## Point defects in crystals that contain germanium: calculated maximum shift of a host atom, outward shift of the neighbours and defect formation energy

The following table reports the maximum shift of a host atom, outward shift of the neighbours and defect formation energy of 6 point defects in crystals that contain germanium. All values were computed at the PET-MAD-S 1.6 level with UPET 0.3.1.

| crystal | crystal structure | defect | max. shift of a host atom (Å) | mean outward shift of neighbours (Å) | defect formation energy (eV) |
|---|---|---|---|---|---|
| Si6GeC5 | Pmm2 | Ge-on-C antisite (site 1 of 3), cell of 48 atoms | 0.36 | 0.28 | 3.9 |
| W3Si5Ge | Fmm2 | Si vacancy (next to 1 Ge, 4 Si and 5 W), cell of 26 atoms | 0.16 | -0.02 | 1.7 |
| Si5Ge | I-4m2 | Si vacancy (site 3 of 3), cell of 29 atoms | 0.35 | -0.24 | 3.6 |
| SnGeSiC | P3m1 | Sn-on-Ge antisite, cell of 36 atoms | 0.15 | 0.12 | 1.1 |
| Si14GeSn | P-42m | Ge-on-Si antisite (site 3 of 5), cell of 32 atoms | 0.04 | 0.04 | 0.0 |
| Si5GeC4 | I-4 | Ge-on-Si antisite (4-fold site), cell of 40 atoms | 0.08 | 0.08 | 1.2 |

The defect formation energy ranges from 0.0 eV for the Ge-on-Si antisite in Si14GeSn to 3.9 eV for the Ge-on-C antisite in Si6GeC5. The data suggest that the maximum shift of a host atom is generally larger in crystals whose defect formation energy is higher. An exception is the Ge-on-Si antisite in Si5GeC4: its defect formation energy (1.2 eV) is higher than that of the Sn-on-Ge antisite in SnGeSiC (1.1 eV), yet its maximum shift of a host atom (0.08 Å) is smaller than that of the Sn-on-Ge antisite in SnGeSiC (0.15 Å).